### Results for films that contain mercury: band gap and electron affinity

Each of the 11 films that contain mercury in the table has its band gap and electron affinity listed, as calculated with PBEsol in VASP 6.6.1.

```
crystal	crystal structure	film	band gap (eV)	electron affinity (eV)
Zn4HgTe5(11-20)	R3m	4.4 Å	2.0	3.34
Mg3Hg2SeS4(11-20)	R3m	6.2 Å	1.7	3.94
Mg2HgSi3N6(110)	–	10 Å, Hg at the surface	2.1	3.55
ZnCd2HgO4(11-20)	P3m1	6.9 Å	0.8	5.01
Cd2HgS3(11-20)	P3m1	8.3 Å	1.3	4.54
Hg5Se2S3(110)	–	10 Å, Se at the surface	0.4	4.84
MnHgSeS(11-20)	P3m1	6.2 Å	0.3	4.66
HgS(110)	–	12 Å, S at the surface	0.4	5.09
Hg2P3Cl(001)	C2/c	3.7 Å	1.9	3.44
Mg3Zn2HgO6(100)	C2	14.7 Å	1.2	4.72
Hg5SeS4(100)	I-4m2	8.4 Å	0.7	4.80
```

- No crystal here exceeds the electron affinity of HgS(110), which is 5.09 eV, and none falls below that of Zn4HgTe5(11-20), which is 3.34 eV.
- In most pairs, the crystal with the larger electron affinity has the smaller band gap.
- The tendency does not hold for ZnCd2HgO4(11-20) and MnHgSeS(11-20). The electron affinity of ZnCd2HgO4(11-20) is larger, at 5.01 eV against 4.66 eV, but its band gap is larger: 0.8 eV against 0.3 eV.
- MnHgSeS(11-20) and Mg3Zn2HgO6(100) have nearly the same electron affinity (4.66 eV and 4.72 eV) but clearly different band gaps: 0.3 eV and 1.2 eV.